We compute the volume per atom, bulk modulus, density and Young's modulus of 17 crystals of space group Pm with PET-MAD-S 1.6, using UPET, and collect the results in the table.

| crystal | volume per atom (Å³) | bulk modulus (GPa) | density (g/cm³) | Young's modulus (GPa) |
|---|---|---|---|---|
| MgZn2CdS4 | 21.7 | 66 | 3.8 | 65.89 |
| Mg2Zn2TeSeS2 | 24.2 | 55 | 3.9 | 59.96 |
| GaAl3As4 | 22.9 | 68 | 4.1 | 99.72 |
| TiNb2MoS8 | 19.1 | 76 | 4.3 | 149.68 |
| Si2SnN4 | 12.1 | 154 | 4.5 | 204.49 |
| Cs2K2Ag2BiSb | 39.4 | 16 | 4.7 | 17.22 |
| Al2In8SbAs3P6 | 26.2 | 62 | 4.8 | 75.21 |
| Sc6Al3InN10 | 10.5 | 213 | 4.8 | 369.18 |
| Cs4Hg2Te3S | 46.0 | 12 | 4.9 | 11.17 |
| AlGa2BAs4 | 20.3 | 76 | 4.9 | 130.16 |
| ZrTiH2 | 11.5 | 104 | 5.1 | 118.67 |
| In8Sb3P5 | 29.0 | 55 | 5.2 | 65.81 |
| Cu4BiAs2PS4 | 20.0 | 67 | 5.3 | 66.09 |
| HfSiGe3SnN8 | 13.3 | 139 | 5.8 | 128.07 |
| In4SbAs2N | 25.9 | 61 | 6.0 | 69.23 |
| In8Sb3N5 | 22.8 | 55 | 6.2 | 47.03 |
| Hf2Ge3SnN8 | 14.5 | 105 | 6.6 | 100.98 |

The table places Sc6Al3InN10 at the top in Young's modulus, with 369.18 GPa, and Cs4Hg2Te3S at the bottom, with 11.17 GPa. A higher bulk modulus tends to go with a higher Young's modulus in this set. An exception is Hf2Ge3SnN8, whose bulk modulus of 105 GPa is higher than that of TiNb2MoS8 (76 GPa), while its Young's modulus, 100.98 GPa, is lower than that of TiNb2MoS8, 149.68 GPa. For the 4 crystals that contain aluminium, the mean Young's modulus is 168.57 GPa, while the remaining crystals average 84.95 GPa.